## The surface energy and mean nearest-neighbour distance of films that contain aluminium

Here are the surface energy and mean nearest-neighbour distance I calculated for 8 films that contain aluminium, using PET-OMat-S as implemented in UPET.

```
crystal,crystal structure,film,surface energy (J/m²),mean nearest-neighbour distance (Å)
AlGaIn2Sb4(010),Cm,4.5 Å,0.35,2.700
Al3In2Sb5(11-20),R3m,6.7 Å,0.45,2.723
Al5Ni(100),C2/m,6.7 Å,0.78,2.643
Al3Ag(010),R-3m,4.3 Å,0.89,2.774
AlCu(11-20),R-3m,5.6 Å,1.22,2.510
Al4Ni3Pt(110),P4/mmm,10.2 Å,1.41,2.486
AlIn4N5(110),C2/m,12.1 Å,1.50,2.129
AlIr(110),CsCl type,10.6 Å,1.80,2.560
```

- The surface energy and the mean nearest-neighbour distance broadly run against each other here, so that a higher surface energy usually comes with a smaller mean nearest-neighbour distance.
- Not every pair fits, though. Al3Ag(010) has a surface energy of 0.89 J/m² and AlGaIn2Sb4(010) one of 0.35 J/m², so Al3Ag(010) is the one with the higher surface energy, and still its mean nearest-neighbour distance of 2.774 Å is larger than the 2.700 Å of AlGaIn2Sb4(010).
- A further case is AlIr(110) set against Al4Ni3Pt(110). Even though the surface energy of AlIr(110) (1.80 J/m²) is higher than that of Al4Ni3Pt(110) (1.41 J/m²), its mean nearest-neighbour distance is larger, at 2.560 Å compared with 2.486 Å for Al4Ni3Pt(110).